### Crystals of space group Pmm2: calculated formation energy, density of states near the Fermi level, mean nearest-neighbour distance and lattice parameter c

Listed below are the calculated formation energy, density of states near the Fermi level, mean nearest-neighbour distance and lattice parameter c of 9 crystals of space group Pmm2. The calculations were done with optB86b-vdW in VASP 6.6.1.

```
crystal    formation energy (eV/atom)  DOS within 0.2 eV of the Fermi level (states/eV per atom)  mean nearest-neighbour distance (Å)  c (Å)
HfTi2TaN4                       -1.72                                                        0.4                               2.1613  5.203
TiAlCoCu                        -0.22                                                        0.8                               2.4142  5.059
TaAlCoCu                        -0.06                                                        0.7                               2.4452  5.159
HfAlCoCu                        -0.17                                                        0.7                               2.4701  5.380
HfTi2VN4                        -1.68                                                        0.6                               2.1214  5.094
WMoN2                           -0.43                                                        0.5                               2.1720  4.958
ZrHfTi2N4                       -1.85                                                        0.3                               2.1795  5.289
HfTi2MoN4                       -1.54                                                        0.5                               2.1448  5.118
VWC2                            -0.18                                                        0.8                               2.1485  4.955
```

In most cases, a higher density of states near the Fermi level goes together with a higher formation energy. TiAlCoCu is an exception to this trend: its density of states near the Fermi level is higher than that of TaAlCoCu (0.8 states/eV per atom against 0.7 states/eV per atom), yet its formation energy is lower (-0.22 eV/atom against -0.06 eV/atom). For the 5 crystals that contain nitrogen, the mean density of states near the Fermi level comes to 0.5 states/eV per atom. The other crystals give a mean of 0.8 states/eV per atom. Not all of these crystals are necessarily possible to make. Calculations like these cannot settle that, and some are known only on paper.